Calculations with VASP at the HSE06 level furnish the band gap and ionisation energy of the 8 films that contain aluminium collected in the following table. The crystal structures had previously been relaxed with PBEsol.

```
crystal            crystal structure    film  band gap (eV)  ionisation energy (eV)
AlInCu2O4(11-20)               P-3m1   7.7 Å           1.54                     5.3
AlAs(11-20)                 wurtzite  10.0 Å           2.22                     5.9
Al2GaAs3(100)                  I-4m2   4.0 Å           2.48                     6.0
AlSb(110)                zinc blende  19.6 Å           1.24                     5.3
AlGa4As3P2(11-20)                R3m   7.9 Å           1.74                     5.6
InAlN2(110)                    I-42d   5.0 Å           1.81                     5.8
Al2O3(100)                      C2/m  11.5 Å           6.10                     8.2
Al4GaAs5(100)                    I-4   9.0 Å           1.07                     5.3
```

No crystal in the table exceeds Al2O3(100) in band gap (6.10 eV), and none falls below Al4GaAs5(100) (1.07 eV). A higher ionisation energy tends to accompany a larger band gap in this table.